Calculated transverse speed of sound and mean nearest-neighbour distance for crystals that contain phosphorus

All 10 crystals that contain phosphorus in the table were run with PBE in VASP, and the columns give transverse speed of sound and mean nearest-neighbour distance.

```
crystal               transverse speed of sound (km/s)  mean nearest-neighbour distance (Å)
Al4SbP3 (P-43m)                                    3.7                                2.442
ZrCoP (half-Heusler)                               3.5                                2.469
BaCd2P2 (P-3m1)                                    2.4                                2.807
Al4SbAs2P (Cm)                                     3.3                                2.458
NbVP2 (Imm2)                                       4.3                                2.446
Ga3InP4 (P-43m)                                    3.3                                2.418
AlIn3P4 (P-43m)                                    2.9                                2.470
NaSrIn3P4 (P-43m)                                  1.9                                2.682
BaNa2MgPNO8 (P3)                                   3.2                                1.734
AlIn2AsP2 (P3m1)                                   2.8                                2.518
```

- For NaSrIn3P4 the transverse speed of sound is 1.9 km/s, the lowest in the set, whereas NbVP2 reaches 4.3 km/s, the highest.
- Mostly, the crystals with a larger mean nearest-neighbour distance show a lower transverse speed of sound.
- An exception shows up with ZrCoP, whose mean nearest-neighbour distance of 2.469 Å is larger than that of BaNa2MgPNO8 (1.734 Å). Its transverse speed of sound, 3.5 km/s, is nonetheless higher than the 3.2 km/s of BaNa2MgPNO8.
- The 4 crystals that contain indium have a mean transverse speed of sound of 2.7 km/s, the others one of 3.4 km/s.
- Between NbVP2 and AlIn3P4 there is little difference in mean nearest-neighbour distance (2.446 Å vs. 2.470 Å), but a clear one in transverse speed of sound (4.3 km/s vs. 2.9 km/s).